We calculated the density and lattice parameter c of 12 crystals of space group Amm2 that contain chlorine using PBE as implemented in GPAW 26.7.0, and the results are collected in the following table.

```
crystal       density (g/cm³)  c (Å)
Ta2Au2P3Cl3               8.1  13.35
Ta2Ag2P3Cl3               6.5  13.83
Sr2Bi2BrClO4              6.0  12.98
Sr2Zr2Bi3Cl3              5.5  14.10
Li2Ta2P3Cl3               5.1  14.04
Na2Ta2P3Cl3               4.9  14.86
Sr2Zr2Sb3Cl3              4.4  13.70
Cs2Pb2Cl5F                4.3  11.40
Sr2Zr2As3Cl3              4.2  13.21
CsPbCl3                   4.0  11.26
Sr2Zr2P3Cl3               3.7  13.03
CsRbSr2Cl6                2.9  14.57
```

Within this table, the density and the lattice parameter c show no clear relation to each other. Replacing one element by its heavier group neighbour raises the lattice parameter c at each step of the series Sr2Zr2P3Cl3 13.03 Å, Sr2Zr2As3Cl3 13.21 Å, Sr2Zr2Sb3Cl3 13.70 Å, Sr2Zr2Bi3Cl3 14.10 Å.